For each of 12 point defects in crystals that contain germanium, the density of states near the Fermi level and maximum shift of a host atom were calculated with r2SCAN in GPAW 26.7.0 and entered in the table below.

```
crystal      crystal structure                                             defect  DOS within 0.4 eV of the Fermi level (states/eV per atom)  max. shift of a host atom (Å)
SiGeSn                    P3m1        Ge vacancy (next to 4 Sn), cell of 23 atoms                                                      0.239                          0.410
YTiGe                   P4/nmm                   Y interstitial, cell of 25 atoms                                                      0.812                          0.338
Ge3C                     P-6m2                        C vacancy, cell of 31 atoms                                                      0.155                          0.317
Si3Ge2Sn2C3               P3m1   C-on-Si antisite (site 3 of 3), cell of 30 atoms                                                      0.064                          0.304
Si6GeC5                   Pmm2   Ge-on-C antisite (site 3 of 3), cell of 48 atoms                                                      0.072                          0.295
Li2AuGe                  F-43m                       Au vacancy, cell of 31 atoms                                                      0.267                          0.234
Si2GeSn                   P3m1                Si-on-Sn antisite, cell of 36 atoms                                                      0.043                          0.173
LiPd2Ge                Heusler                Pd-on-Ge antisite, cell of 32 atoms                                                      0.419                          0.124
Si4GeC3                   Amm2  Ge-on-Si antisite (next to 2 C), cell of 32 atoms                                                      0.096                          0.081
NbGe3                    Pm-3n                       Nb vacancy, cell of 31 atoms                                                      0.785                          0.080
Ge5C                      P3m1                  He interstitial, cell of 25 atoms                                                      0.085                          0.068
Li2Ga2SiGe               P-4m2                Ge-on-Ga antisite, cell of 24 atoms                                                      0.166                          0.048
```

The maximum shift of a host atom ranges from 0.048 Å for the Ge-on-Ga antisite in Li2Ga2SiGe to 0.410 Å for the Ge vacancy in SiGeSn. Ordering the crystals by density of states near the Fermi level does not bring the maximum shift of a host atom into any recognisable order. A mean maximum shift of a host atom of 0.296 Å is found for the 3 crystals that contain tin, and of 0.176 Å for the rest.